Table of Young's modulus, volume per atom and density for crystals of three elements

I used SevenNet 0.13.0 with SevenNet-l3i5 to calculate the Young's modulus, volume per atom and density of 14 crystals of three elements, and the table lists the results.

\begin{tabular}{lrrrr}
\hline
crystal & structure & Young's modulus (GPa) & volume per atom (Å³) & density (g/cm³) \\
\hline
Ru4Si3Ge & Pm & 189.21 & 14.2 & 8.199 \\
TaAl2Cu & P4/mmm & 135.53 & 14.8 & 8.345 \\
Al4SbP3 & Amm2 & 86.37 & 22.9 & 2.929 \\
VNiSb & half-Heusler & 114.15 & 17.1 & 7.475 \\
CoPtSi4 & R-3m & 83.84 & 14.2 & 7.123 \\
BiSbTe3 & Cc & 14.16 & 35.6 & 6.657 \\
AgHF2 & R-3m & 13.46 & 14.9 & 4.090 \\
TiSiO4 & Pmma & 74.68 & 20.9 & 1.857 \\
Zr5AgSn3 & P6\_3/mcm & 106.95 & 22.1 & 7.698 \\
Si2Sn3C & I-4m2 & 66.33 & 23.4 & 5.027 \\
TiPtSi & Pnma & 159.23 & 15.0 & 10.000 \\
TiTaO4 & P2\_1/c & 224.01 & 11.6 & 7.003 \\
Fe2CoNi & Heusler & 141.88 & 10.7 & 8.858 \\
ZnSn3O4 & Pm-3m & 63.05 & 15.2 & 6.628 \\
\hline
\end{tabular}

The Young's modulus is highest for TiTaO4 and lowest for AgHF2, with values of 224.01 GPa and 13.46 GPa. A higher Young's modulus usually goes together with a higher density in this table. Compared with BiSbTe3, Al4SbP3 has a higher Young's modulus, 86.37 GPa against 14.16 GPa. Its density, however, is lower: 2.929 g/cm³ for Al4SbP3 and 6.657 g/cm³ for BiSbTe3. Crystals that contain titanium, of which there are 3, average 152.64 GPa in Young's modulus, while the others average 92.27 GPa.